**Results for films with (010) faces that contain cobalt: surface energy and maximum atomic spin moment**

For 7 films with (010) faces that contain cobalt, the table gives the surface energy and maximum atomic spin moment. These are calculated values, obtained with PBEsol in the unnamed code.

\begin{tabular}{lrrrr}
\hline
crystal & crystal structure & film & surface energy (J/m²) & max. spin moment of an atom (μB) \\
\hline
CoCu5Pt(010) & Cm & 6.5 Å & 2.03 & 1.73 \\
Co2Pd4Si3(010) & Amm2 & 10.3 Å & 2.25 & 0.77 \\
Fe3CoNiPd(010) & Cm & 5.4 Å & 2.54 & 2.96 \\
Fe2Co(010) & Fmmm & 4.0 Å & 2.69 & 2.64 \\
FeCo(010) & Imma & 7.9 Å & 2.73 & 2.75 \\
FeCoNi(010) & Imm2 & 5.3 Å & 2.82 & 2.82 \\
CoNiRu(010) & P2\_1/m & 6.4 Å & 2.92 & 1.62 \\
\hline
\end{tabular}

In this table, Fe3CoNiPd(010) has the largest maximum atomic spin moment, at 2.96 μB, and Co2Pd4Si3(010) the smallest, at 0.77 μB. The surface energy and the maximum atomic spin moment do not show any clear connection across these crystals.